Below, 7 point defects in crystals that contain tellurium are listed together with their distance to the site's neighbours and change in volume per atom. All values were computed in VASP 6.6.1 with rev-vdW-DF2.

| crystal | crystal structure | defect | mean distance to neighbours (Å) | change in volume (%) |
|---|---|---|---|---|
| GeSb2Te4 | R3m | Be-doped, cell of 28 atoms | 3.05 | -1.976 |
| GaGe2SbTe5 | P3m1 | 20% As | 2.54 | -4.878 |
| TaWTe3Se | P3m1 | In-doped, cell of 24 atoms | 2.86 | 3.599 |
| WMoTeSe3 | P3m1 | Nb-doped, cell of 36 atoms | 2.59 | 0.218 |
| Bi3SbTe6 | R3m | 5.56% As | 2.86 | -1.753 |
| Mo2TeSe3 | Imm2 | 25% Bi | 2.85 | 9.113 |
| GeSnTeSe | Pmn2_1 | 12.5% Bi, −3% biaxial strain in the (010) plane | 2.94 | -0.815 |

Neither a rising nor a falling trend of the change in volume per atom with the distance to the site's neighbours can be identified in these data.